Using VASP 6.6.1, we computed the volume per atom and density of 11 crystals that contain tantalum at the PBE level. The results are listed in the table. Unlike the other columns, the mean atomic mass does not result from the calculations and is obtained from the formula alone.

| crystal | volume per atom (Å³) | density (g/cm³) | mean atomic mass (u) |
|---|---|---|---|
| TaTl6 (Im-3m) | 42.17 | 7.9 | 201 |
| Ta5W (Pmmm) | 18.28 | 16.5 | 181 |
| Ta2Ga (cubic Laves) | 19.43 | 12.3 | 144 |
| Ta3Si (R-3) | 18.67 | 12.7 | 143 |
| Ta3P2 (Fmmm) | 15.90 | 12.6 | 121 |
| TaPd2Ge3 (P4/mmm) | 16.37 | 10.3 | 102 |
| NaTa3O3 (P3m1) | 12.56 | 11.6 | 88 |
| Ta2SiO3 (P-4m2) | 11.35 | 10.7 | 73 |
| Sc4Ta (Im-3m) | 27.62 | 4.3 | 72 |
| TaAlO3 (P-1) | 10.37 | 8.2 | 51 |
| BaTaH5 (P4/mmm) | 11.41 | 6.7 | 46 |

The volume per atom ranges from 10.37 Å³ for TaAlO3 to 42.17 Å³ for TaTl6. The volume per atom and the mean atomic mass are positively correlated: where the volume per atom is larger, the mean atomic mass is usually higher too. For Sc4Ta and Ta3P2 the trend is reversed: Sc4Ta has the larger volume per atom of the two (27.62 Å³ against 15.90 Å³), while its mean atomic mass is lower (72 u against 121 u). For the 3 crystals that contain oxygen, we obtain a mean volume per atom of 11.43 Å³, while the rest average 21.23 Å³. Volumes obtained with PBE are usually slightly larger than measured ones, which makes the densities slightly too low.